### Net spin moment per atom, degree of spin polarisation near the Fermi level and Fermi velocity of crystals that contain cobalt

For 16 crystals that contain cobalt, the net spin moment per atom, degree of spin polarisation near the Fermi level and Fermi velocity were calculated with LDA, using FLEUR. The values are given in the table below. The geometries were taken from an earlier relaxation with PBEsol.

| crystal | net moment per atom (μB) | degree of spin polarisation (%) | mean Fermi velocity (×10⁵ m/s) |
|---|---|---|---|
| AlCoAg2 (R-3m) | 0.411 | 60.7 | 3.2 |
| Co2Rh (CdI2 type) | 1.129 | 9.9 | 2.9 |
| AlCoNi2 (R-3m) | 0.502 | 40.2 | 2.9 |
| Co2Ni (CdI2 type) | 1.230 | 62.3 | 3.2 |
| CoPd (WC type) | 1.088 | 73.3 | 3.2 |
| MnCoNiPt (Pmmm) | 1.012 | 36.2 | 2.6 |
| TaCoW2 (F-43m) | 0.288 | 3.3 | 2.8 |
| MnCo (CsCl type) | 1.966 | 77.8 | 2.7 |
| MnFeCoPd (Pmmm) | 2.099 | 53.1 | 2.8 |
| AlCoPt (half-Heusler) | 0.565 | 69.3 | 2.2 |
| Co2NiRu (Cm) | 0.528 | 9.1 | 2.3 |
| CoGe (CsCl type) | 0.256 | 49.0 | 2.9 |
| Mn2CoGe (F-43m) | 0.748 | 91.6 | 1.2 |
| FeCoPdRh (Pmmm) | 1.291 | 10.0 | 2.9 |
| MnCoRhGe (F-43m) | 1.245 | 33.0 | 4.4 |
| CoNiPt (P3m1) | 0.874 | 68.5 | 3.2 |

No clear relation between the net spin moment per atom and the degree of spin polarisation near the Fermi level is seen in this table. Of the crystals listed, MnFeCoPd has the largest net spin moment per atom, at 2.099 μB, and CoGe the smallest, at 0.256 μB. For the 5 crystals that contain manganese, the mean net spin moment per atom is 1.414 μB. For the remaining crystals it is 0.742 μB.